Calculations with PBEsol in Quantum ESPRESSO provide the minimum direct gap, mean nearest-neighbour distance, electron affinity and ionisation energy of 7 films with (110) faces, which are set out in the table below.

| crystal | crystal structure | film | minimum direct gap (eV) | mean nearest-neighbour distance (Å) | electron affinity (eV) | ionisation energy (eV) |
|---|---|---|---|---|---|---|
| In3As2P(110) | – | 13 Å, P at the surface | 0.550 | 2.5831 | 4.43 | 5.0 |
| ScIn2N3(110) | – | 11 Å, Sc at the surface | 0.722 | 2.0845 | 2.88 | 3.5 |
| CdTe(110) | zinc blende | 4.6 Å | 1.980 | 2.7446 | 3.37 | 5.3 |
| ZrTiO4(110) | C2/m | 3.6 Å | 3.804 | 1.8761 | 3.90 | 7.6 |
| In2AsP(110) | – | 9 Å, P at the surface | 0.876 | 2.5630 | 4.24 | 5.1 |
| ScAlGaN3(110) | I4mm | 4.3 Å | 1.296 | 2.0310 | 2.87 | 4.2 |
| TiO2(110) | P4_2/mnm | 13.0 Å | 2.097 | 1.8635 | 5.35 | 7.4 |

In most cases, a crystal whose minimum direct gap is larger than that of another also has the higher ionisation energy of the two, though some pairs depart from this pattern. ScIn2N3(110) runs against this tendency: its minimum direct gap of 0.722 eV is larger than that of In3As2P(110) (0.550 eV), yet its ionisation energy, 3.5 eV, is lower than the 5.0 eV found for In3As2P(110).